Below are surface energy and mean nearest-neighbour distance of 18 films that contain aluminium. All values were calculated in UPET 0.3.1 with PET-OMat-S+D3(BJ).

| crystal | crystal structure | film | surface energy (J/m²) | mean nearest-neighbour distance (Å) |
|---|---|---|---|---|
| AlGaPN(11-20) | P3m1 | 3.5 Å | 0.603 | 1.93 |
| SrAlGaSe4(101) | P4/nbm | 4.8 Å | 0.421 | 2.50 |
| AlTlAsP(11-20) | P3m1 | 4.1 Å | 0.551 | 2.42 |
| Sc2AlN3(001) | Immm | 4.6 Å | 3.358 | 2.07 |
| Al2SbAs(11-20) | R3m | 6.3 Å | 0.809 | 2.50 |
| AlGaInN3(11-20) | P3m1 | 7.6 Å | 2.185 | 2.05 |
| Al5Sb2P3(100) | I-4m2 | 4.1 Å | 0.770 | 2.37 |
| InAlSb2(11-20) | R3m | 4.5 Å | 0.542 | 2.69 |
| LaAlO3(100) | I4/mcm | 5.4 Å | 1.486 | 1.95 |
| AlBPN(11-20) | P3m1 | 7.9 Å | 1.676 | 1.71 |
| AlInSe3(11-20) | R3c | 10.0 Å | 0.469 | 2.49 |
| AlB3As2P2(010) | Cm | 8.5 Å | 1.209 | 2.03 |
| AlGa2As2N(100) | I-4m2 | 7.6 Å | 0.802 | 2.19 |
| Al5P4N(100) | Imm2 | 3.7 Å | 0.897 | 2.11 |
| Al2GaAs3(010) | Imm2 | 18.1 Å | 0.976 | 2.45 |
| Al2AsP(11-20) | R3m | 9.9 Å | 1.042 | 2.36 |
| Al2InP3(11-20) | P3m1 | 8.0 Å | 0.970 | 2.37 |
| Al2InN3(11-20) | P3m1 | 9.8 Å | 1.895 | 1.90 |

- The surface energy ranges from 0.421 J/m² for SrAlGaSe4(101) to 3.358 J/m² for Sc2AlN3(001).
- A higher surface energy tends to go with a smaller mean nearest-neighbour distance, with some exceptions.
- The trend does not hold for Al2AsP(11-20) and AlGaPN(11-20). Al2AsP(11-20) has the higher surface energy, 1.042 J/m² against 0.603 J/m², but its mean nearest-neighbour distance is larger, 2.36 Å against 1.93 Å.
- Another exception: Al2GaAs3(010) exceeds AlGa2As2N(100) in surface energy (0.976 J/m² against 0.802 J/m²), while its mean nearest-neighbour distance of 2.45 Å is larger than the 2.19 Å of AlGa2As2N(100).
- Averaged over the 7 crystals that contain nitrogen, the surface energy is 1.631 J/m². Over the others it is 0.840 J/m².